Crystals of two elements: formation energy and mean nearest-neighbour distance

The table below lists the formation energy and mean nearest-neighbour distance of 14 crystals of two elements, calculated with SevenNet-0+D3(BJ) in SevenNet. Mean atomic masses were taken from the formulas, not from the calculations.

```
crystal            formation energy (eV/atom)  mean nearest-neighbour distance (Å)  mean atomic mass (u)
GeO2 (P3_221)                         −1.7042                                1.762                  34.9
Ge3N4 (P6_3/m)                        −0.2116                                1.841                  39.1
TiO2 (C2/m)                           −3.1020                                1.858                  26.6
Nb2O5 (Cm)                            −2.4894                                1.932                  38.0
Ga2O3 (R-3c)                          −1.9402                                1.941                  37.5
TiO2 (rutile)                         −3.0932                                1.956                  26.6
Zr3N4 (I-43d)                         −1.3598                                2.084                  47.1
ZrO2 (I4_1/amd)                       −3.3725                                2.090                  41.1
HfCl4 (P2/c)                          −2.0187                                2.385                  64.1
As2Se3 (P2_1/c)                       −0.1278                                2.494                  77.4
ZrS2 (CdI2 type)                      −1.6086                                2.564                  51.8
SnS2 (Pa-3)                           −0.3312                                2.597                  60.9
SnSe2 (CdI2 type)                     −0.4209                                2.737                  92.2
Sb2Te3 (Pnma)                         −0.0985                                2.937                 125.3
```

The highest formation energy in the table belongs to Sb2Te3 (−0.0985 eV/atom), the lowest to ZrO2 (−3.3725 eV/atom). Where the mean atomic mass is higher, the formation energy is usually higher too.

An exception is HfCl4: its mean atomic mass is higher than that of Ge3N4 (64.1 u against 39.1 u), yet its formation energy is lower (−2.0187 eV/atom against −0.2116 eV/atom). Take the 6 crystals that contain oxygen. Their mean formation energy is −2.6169 eV/atom, against −0.7721 eV/atom for the others.